Maximum zone-centre phonon frequency without LO shift, longitudinal speed of sound and bulk modulus computed for crystals that contain chromium

Table 1 gives calculated values of maximum zone-centre phonon frequency without LO shift, longitudinal speed of sound and bulk modulus for 10 crystals that contain chromium. The calculations used PBEsol and were run in the unnamed plane-wave code.

```
crystal             max. phonon at Γ, no LO shift (cm⁻¹)  longitudinal speed of sound (km/s)  bulk modulus (GPa)
CrNi4 (I4/m)                                       291.8                               6.688                 252
Na3CrBr6 (P-31c)                                   277.9                               2.703                  17
TaCrC2 (P4/mmm)                                    674.4                               7.100                 284
CrMo3C2N2 (P-6m2)                                  733.6                               9.102                 372
V8Cr (I4/mmm)                                      266.2                               6.170                 205
CaCr2O4 (I4_1/amd)                                 665.2                               6.302                 122
Cr5W2 (C2/m)                                       308.8                               6.250                 286
VCrCN (P4/mmm)                                     572.0                               9.009                 295
VCrNi8 (P4/m)                                      285.2                               6.591                 246
Na3CrF6 (P-31c)                                    595.8                               4.695                  39
```

In most cases, a higher bulk modulus goes with a higher longitudinal speed of sound. Cr5W2 runs against this tendency when compared with CrNi4. Its bulk modulus is higher, with 286 GPa as opposed to 252 GPa. Its longitudinal speed of sound, however, is lower, with 6.250 km/s as opposed to 6.688 km/s.